For 14 crystals of three elements we calculated the Fermi velocity and volume per atom with r2SCAN+rVV10 in VASP. The values are set out in the following table.

\begin{tabular}{lrrr}
\hline
crystal & structure & mean Fermi velocity (×10⁵ m/s) & volume per atom (Å³) \\
\hline
HfSiC2 & P-6m2 & 5.05 & 12.996 \\
ZnCuO2 & P4mm & 5.67 & 11.374 \\
MnCo2Ge & Heusler & 5.40 & 11.422 \\
NbCo2Pt & P4/mmm & 3.66 & 13.200 \\
CdGeSe & P3m1 & 6.95 & 22.531 \\
In2PN & P-3m1 & 7.41 & 16.631 \\
Ga2PN & P-3m1 & 9.44 & 12.921 \\
InCuAu2 & P4/mmm & 12.54 & 16.822 \\
CdSnTe2 & P4mm & 5.32 & 32.943 \\
TiTeO & P3m1 & 1.84 & 18.528 \\
TaAlRu2 & P4/mmm & 5.01 & 14.501 \\
Cd2TeSe & P4/mmm & 4.50 & 25.313 \\
InAuSb2 & P3m1 & 6.72 & 31.188 \\
AlCuAg2 & I-4m2 & 10.87 & 14.953 \\
\hline
\end{tabular}

Comparing volume per atom with Fermi velocity across the table shows no obvious pattern.